# Formation energy, volume per atom and maximum atomic spin moment for a set of crystals that contain oxygen

Each row gives formation energy, volume per atom and maximum atomic spin moment for one of 7 crystals that contain oxygen. The values come from PBE+U calculations in VASP.

| crystal | structure | formation energy (eV/atom) | volume per atom (Å³) | max. spin moment of an atom (μB) |
|---|---|---|---|---|
| CaLaNi2O5 | P4/mmm | -2.231 | 12.84 | 1.55 |
| KNiPO4 | Pna2_1 | -2.337 | 14.56 | 1.80 |
| Li14Co2O9 | P-3 | -1.965 | 9.28 | 2.59 |
| VCr3O6 | R3 | -2.398 | 10.38 | 2.94 |
| CrCuSO5 | C2/m | -1.710 | 12.61 | 3.02 |
| Na8Fe5O10 | Cm | -1.596 | 14.29 | 3.72 |
| TaMn2FeO6 | R3 | -2.419 | 11.51 | 4.60 |

The largest maximum atomic spin moment is found for TaMn2FeO6, with 4.60 μB. The smallest is found for CaLaNi2O5, with 1.55 μB. We find no clear trend of the maximum atomic spin moment with the volume per atom in this set.